**On the mean nearest-neighbour distance and surface energy of films that contain carbon**

For 11 films that contain carbon, the table gives the mean nearest-neighbour distance and surface energy as calculated with r2SCAN+D3(BJ) in the unnamed plane-wave code.

| crystal | crystal structure | film | mean nearest-neighbour distance (Å) | surface energy (J/m²) |
|---|---|---|---|---|
| TaC(110) | rock salt | 11.0 Å | 2.171 | 3.932 |
| HfTaNbC3(010) | Imm2 | 9.0 Å | 2.165 | 2.011 |
| TaNbC2(110) | P4/mmm | 8.9 Å | 2.132 | 2.056 |
| TiV2C2(11-20) | R-3m | 7.3 Å | 1.962 | 3.962 |
| RbSrCO3F(11-20) | P-6m2 | 7.9 Å | 1.836 | 0.607 |
| Mg3RuC4(100) | Immm | 6.8 Å | 1.787 | 1.556 |
| SiC(100) | C2/m | 19.9 Å | 1.734 | 1.660 |
| Ag2CO3(001) | P2_1/m | 14.8 Å | 1.578 | 0.720 |
| CdCN2(11-20) | R-3m | 8.8 Å | 1.486 | 0.715 |
| ZnCN2(110) | I-42d | 15.5 Å | 1.399 | 0.525 |
| CO2(001) | P4_12_12 | 8.5 Å | 1.324 | -0.409 |

As a tendency, the mean nearest-neighbour distance is larger in those crystals whose surface energy is higher. TiV2C2(11-20) and HfTaNbC3(010) depart from this pattern. The surface energy is higher for TiV2C2(11-20) (3.962 J/m²) than for HfTaNbC3(010) (2.011 J/m²), yet the mean nearest-neighbour distance of TiV2C2(11-20), at 1.962 Å, is smaller than the 2.165 Å found for HfTaNbC3(010). The comparison of SiC(100) with RbSrCO3F(11-20) gives one more exception. The surface energy is higher for SiC(100) (1.660 J/m²) than for RbSrCO3F(11-20) (0.607 J/m²), whereas SiC(100)'s mean nearest-neighbour distance of 1.734 Å is smaller than the 1.836 Å found for RbSrCO3F(11-20).